Young's modulus and transverse speed of sound across crystals that contain magnesium

The table lists the Young's modulus and transverse speed of sound of 16 crystals that contain magnesium, all calculated with PET-OMat-S in UPET 0.3.1.

| crystal | Young's modulus (GPa) | transverse speed of sound (km/s) |
|---|---|---|
| Mg3Zn5Cd2Te10 (Pm) | 42.78 | 1.829 |
| Mg6SiGeSn (Imm2) | 77.85 | 3.350 |
| MgPd3 (Cu3Au type) | 84.34 | 1.823 |
| Mg4Se3S (P-43m) | 43.11 | 2.338 |
| MgCd2CuS4 (P3m1) | 42.72 | 1.987 |
| NaMgAs (P4/nmm) | 48.14 | 2.579 |
| Mg3Zn2O5 (R-3m) | 207.01 | 4.127 |
| Mg3ZnSi2Ge2N8 (P1) | 244.00 | 4.867 |
| Mg8Si3Ge (Pm-3m) | 108.26 | 4.462 |
| LaMg (CsCl type) | 38.63 | 1.850 |
| Mg3Zn3Ga4N8 (C2) | 110.32 | 2.919 |
| MgPb2Se2S (P-3m1) | 66.71 | 1.968 |
| MgZnTe2O8 (P2) | 161.35 | 3.339 |
| MgZn2HgTe4 (Cm) | 43.31 | 1.732 |
| Mg2Mn2N (P4/mmm) | 114.30 | 3.424 |
| Mg3CdSe2S2 (Cmm2) | 45.45 | 2.265 |

In most pairs of crystals, the one with the higher transverse speed of sound also has the higher Young's modulus. Compare Mg4Se3S and MgPd3: the transverse speed of sound is 2.338 km/s for Mg4Se3S and 1.823 km/s for MgPd3, while the Young's modulus is 43.11 GPa and 84.34 GPa. Against the tendency, the Young's modulus of Mg4Se3S is lower. Mg3ZnSi2Ge2N8 reaches the highest transverse speed of sound in the table (4.867 km/s), while MgZn2HgTe4 has the lowest (1.732 km/s). A calculation of this kind does not establish that a crystal can be made. Several of the crystals listed exist only on paper.